## Net spin moment per atom, density of states near the Fermi level and degree of spin polarisation near the Fermi level of crystals of space group Pmm2

The following table collects calculated net spin moment per atom, density of states near the Fermi level and degree of spin polarisation near the Fermi level for 7 crystals of space group Pmm2. We obtain them with PBEsol in VASP 6.6.1.

| crystal | net moment per atom (μB) | DOS within 0.2 eV of the Fermi level (states/eV per atom) | degree of spin polarisation (%) |
|---|---|---|---|
| CoCu2RhIr2 | 0.354 | 1.2 | 1 |
| FeCo2Pd3 | 1.238 | 1.0 | 73 |
| CaTiAsI | 0.500 | 0.5 | 92 |
| MnNiPd2 | 1.106 | 1.2 | 5 |
| FeNi | 1.577 | 0.9 | 55 |
| FeAg3 | 0.735 | 0.8 | 66 |
| Cr2AuBiO6 | 0.400 | 0.3 | 99 |

As a rule, the degree of spin polarisation near the Fermi level is lower where the density of states near the Fermi level is higher. The tendency does not hold for FeCo2Pd3 and FeNi. Although FeCo2Pd3 has a higher density of states near the Fermi level (1.0 states/eV per atom against 0.9 states/eV per atom), its degree of spin polarisation near the Fermi level is higher than that of FeNi (73 % against 55 %).